Minimum direct gaps for a set of crystals that contain selenium

The table lists minimum direct gaps for 10 crystals that contain selenium, calculated with HSE06 in VASP. Structures were relaxed beforehand with PBE+D3(BJ). The mean atomic mass is taken from the formula, not computed.

| crystal | structure | minimum direct gap (eV) | mean atomic mass (u) |
|---|---|---|---|
| Bi6Te4Se3S2 | Cm | 0.55 | 137.7 |
| Bi2Se2S | R-3m | 0.57 | 121.6 |
| Ga2Tl2TeSe3 | P3m1 | 0.18 | 114.1 |
| Hf2SnSe6 | P-3m1 | 1.67 | 105.5 |
| MoTeSe | P6_3mc | 1.82 | 100.8 |
| AlSbTeSe2 | R3m | 0.55 | 86.9 |
| GaInSe2 | P3m1 | 1.15 | 85.6 |
| MoSe2 | P6_3/mmc | 2.02 | 84.6 |
| ZrHf2Se2S4 | P3m1 | 2.00 | 81.6 |
| ZrSnSeS3 | P3m1 | 2.06 | 64.2 |

On the whole, the mean atomic mass is lower for crystals whose minimum direct gap is larger. Not every pair fits. Although the minimum direct gap of Hf2SnSe6 is larger than that of AlSbTeSe2 (1.67 eV, 0.55 eV), its mean atomic mass, 105.5 u, is higher than the 86.9 u of AlSbTeSe2.

MoTeSe is another exception: its minimum direct gap is larger than that of GaInSe2 (1.82 eV against 1.15 eV), yet its mean atomic mass, 100.8 u, is higher than the 85.6 u of GaInSe2. The 4 crystals that contain tellurium have a mean minimum direct gap of 0.78 eV, the others one of 1.58 eV.